We computed the density and mean nearest-neighbour distance of 10 crystals of space group P-3m1 at the MACE-MPA-0 level in MACE, and the table gathers the values. The mean atomic mass is not produced by the calculations but is fixed by the formula.

\begin{tabular}{lrrr}
\hline
crystal & density (g/cm³) & mean atomic mass (u) & mean nearest-neighbour distance (Å) \\
\hline
InAu & 10.65 & 155.9 & 2.808 \\
IrRu & 17.23 & 146.6 & 2.655 \\
CoCu2Au3Sn6 & 9.75 & 124.1 & 2.680 \\
Ru3Mo2 & 11.18 & 99.0 & 2.692 \\
InCu & 7.81 & 89.2 & 2.613 \\
AlAuS2 & 6.81 & 72.0 & 2.528 \\
Ti2WN3 & 9.12 & 53.6 & 2.123 \\
TiCo & 6.47 & 53.4 & 2.555 \\
Al2Cu & 4.42 & 39.2 & 2.590 \\
ZrAl4C4 & 3.81 & 27.5 & 2.050 \\
\hline
\end{tabular}

At the top end of the mean nearest-neighbour distance values sits InAu with 2.808 Å. At the bottom end is ZrAl4C4 with 2.050 Å. Broadly, where the mean atomic mass is higher, the mean nearest-neighbour distance is larger too. IrRu and Ru3Mo2 run against this pattern. IrRu has the higher mean atomic mass (146.6 u vs. 99.0 u), and still its mean nearest-neighbour distance, 2.655 Å, is smaller than the 2.692 Å found for Ru3Mo2.